Mean nearest-neighbour distance and Debye temperature of crystals that contain bismuth

For each of 12 crystals that contain bismuth, the table shows the mean nearest-neighbour distance and Debye temperature. These are calculated values (r2SCAN, the unnamed code).

```json
[
  {"crystal": "BiSb7", "structure": "R3m", "mean nearest-neighbour distance (Å)": 2.9270, "elastic Debye temperature (K)": 182},
  {"crystal": "ThBiTe", "structure": "P4/nmm", "mean nearest-neighbour distance (Å)": 3.2687, "elastic Debye temperature (K)": 183},
  {"crystal": "La4Pt4Bi3Sb", "structure": "P-43m", "mean nearest-neighbour distance (Å)": 2.9710, "elastic Debye temperature (K)": 198},
  {"crystal": "Y4Bi3Sb", "structure": "Pm-3m", "mean nearest-neighbour distance (Å)": 3.1462, "elastic Debye temperature (K)": 237},
  {"crystal": "Y2BiSb", "structure": "P4/mmm", "mean nearest-neighbour distance (Å)": 3.1319, "elastic Debye temperature (K)": 249},
  {"crystal": "Ga3BiAs2", "structure": "I-4m2", "mean nearest-neighbour distance (Å)": 2.5252, "elastic Debye temperature (K)": 272},
  {"crystal": "V2Fe2BiSb", "structure": "P-4m2", "mean nearest-neighbour distance (Å)": 2.5131, "elastic Debye temperature (K)": 307},
  {"crystal": "ScFeBi2O6", "structure": "R3", "mean nearest-neighbour distance (Å)": 2.0528, "elastic Debye temperature (K)": 316},
  {"crystal": "Nb3Bi", "structure": "Pm-3n", "mean nearest-neighbour distance (Å)": 2.7561, "elastic Debye temperature (K)": 325},
  {"crystal": "SrBiSbO6", "structure": "P312", "mean nearest-neighbour distance (Å)": 2.0739, "elastic Debye temperature (K)": 353},
  {"crystal": "Nb6BiSb", "structure": "Pm-3", "mean nearest-neighbour distance (Å)": 2.7116, "elastic Debye temperature (K)": 354},
  {"crystal": "Mg2BiSb3O12", "structure": "Cmm2", "mean nearest-neighbour distance (Å)": 1.9974, "elastic Debye temperature (K)": 564}
]
```

ThBiTe has the largest mean nearest-neighbour distance in the table, at 3.2687 Å. Mg2BiSb3O12 has the smallest mean nearest-neighbour distance, at 1.9974 Å. On the whole, the mean nearest-neighbour distance drops as the Debye temperature rises, though not in every case. Y4Bi3Sb and BiSb7 run the other way. The Debye temperature of Y4Bi3Sb, at 237 K, is higher than the 182 K of BiSb7, yet the mean nearest-neighbour distance of Y4Bi3Sb is larger, at 3.1462 Å against 2.9270 Å. SrBiSbO6 and Nb6BiSb have nearly the same Debye temperature (353 K and 354 K) but clearly different mean nearest-neighbour distance (2.0739 Å and 2.7116 Å).